## Results for crystals of space group Pmm2 that contain sulfur: lattice parameter c, lattice thermal conductivity at 300 K and formation energy

The following table holds calculated lattice parameter c, lattice thermal conductivity at 300 K and formation energy for 7 crystals of space group Pmm2 that contain sulfur. The calculations used r2SCAN and were run in the unnamed plane-wave code.

```
crystal,c (Å),lattice thermal conductivity at 300 K (W/(m K)),formation energy (eV/atom)
CdHgSeS,6.0113,1.2,-0.51
Cd4SeS3,5.9343,9.2,-0.81
MgCdSeS,5.8707,9.4,-1.17
ZnCdSeS,5.8295,9.5,-0.83
Zn3CdS4,5.5211,13.3,-0.94
MgZn5S6,5.4329,19.2,-1.10
Zn4SeS3,5.4539,19.7,-0.95
```

Crystals with a larger lattice parameter c tend to have a lower lattice thermal conductivity at 300 K, though not without exception. The tendency does not hold for Zn4SeS3 and MgZn5S6. Although Zn4SeS3 has a larger lattice parameter c (5.4539 Å, compared with 5.4329 Å), its lattice thermal conductivity at 300 K is higher: 19.7 W/(m K) against 19.2 W/(m K). With 19.7 W/(m K), Zn4SeS3 has the highest lattice thermal conductivity at 300 K of all, while the lattice thermal conductivity at 300 K of CdHgSeS, 1.2 W/(m K), is the lowest in the table.